# Calculated mean nearest-neighbour distance, density of states near the Fermi level and work function for films with (010) faces that contain germanium

GPAW calculations at the PBEsol level gave the mean nearest-neighbour distance, density of states near the Fermi level and work function of the 9 films with (010) faces that contain germanium listed here.

| crystal | crystal structure | film | mean nearest-neighbour distance (Å) | DOS within 0.2 eV of the Fermi level (states/eV per atom) | work function (eV) |
|---|---|---|---|---|---|
| SiGeP2(010) | Cm | 8.6 Å | 2.31 | 0.247 | 4.937 |
| CoPtSiGe(010) | Pmc2_1 | 18.1 Å | 2.31 | 0.321 | 4.725 |
| Pt2SiGe(010) | Pmc2_1 | 18.1 Å | 2.42 | 0.398 | 4.687 |
| W3Si5Ge(010) | Fmm2 | 13.7 Å | 2.54 | 0.469 | 4.446 |
| NiPtSiGe(010) | P2_1/m | 5.3 Å | 2.31 | 0.502 | 4.738 |
| ScGe(010) | Cmcm | 10.0 Å | 2.70 | 0.548 | 2.852 |
| WMoSi3Ge(010) | Amm2 | 6.9 Å | 2.54 | 0.669 | 4.355 |
| MoSiGe(010) | Fdd2 | 11.0 Å | 2.50 | 0.696 | 4.381 |
| Pt3Ge(010) | C2/m | 3.9 Å | 2.40 | 0.784 | 5.266 |

Where the work function is larger, the mean nearest-neighbour distance is mostly smaller. Pt3Ge(010) runs against this: its work function is larger than that of CoPtSiGe(010) (5.266 eV against 4.725 eV), but its mean nearest-neighbour distance is larger (2.40 Å against 2.31 Å).